# A look at minimum direct gap, electron affinity, ionisation energy and surface energy in films with (11-20) faces

The table below lists the minimum direct gap, electron affinity, ionisation energy and surface energy of 10 films with (11-20) faces, all calculated with PBEsol in the unnamed code.

```
crystal,crystal structure,film,minimum direct gap (eV),electron affinity (eV),ionisation energy (eV),surface energy (J/m²)
Mg3N2(11-20),R-3c,5.4 Å,0.2,2.702,2.9,1.59
AlIn2Sb2As(11-20),P3m1,6.6 Å,0.4,4.621,4.9,0.46
ZnHg4Te4Se(11-20),R3m,9.0 Å,0.7,4.290,5.0,0.17
SrBi2O6(11-20),P-31m,11.1 Å,0.9,6.095,7.0,1.00
Al3In2Sb5(11-20),R3m,8.9 Å,1.1,4.073,4.8,0.51
AlP(11-20),wurtzite,5.8 Å,1.5,4.555,5.8,0.97
Mg2TeS(11-20),P3m1,10.7 Å,2.4,3.294,5.7,0.34
La3YO6(11-20),P3m1,7.7 Å,2.9,1.250,4.1,1.08
KSrCO3F(11-20),P-6m2,10.5 Å,3.8,1.749,5.5,0.45
SrTa2O6(11-20),P-31m,10.6 Å,4.2,3.489,7.7,0.93
```

No crystal in the table exceeds the surface energy of Mg3N2(11-20), at 1.59 J/m², and none falls below that of ZnHg4Te4Se(11-20), at 0.17 J/m². There is no clear trend linking ionisation energy and surface energy among these crystals. A similar ionisation energy does not guarantee a similar surface energy. AlP(11-20) and Mg2TeS(11-20) are close in ionisation energy (5.8 eV and 5.7 eV) yet differ clearly in surface energy (0.97 J/m² and 0.34 J/m²).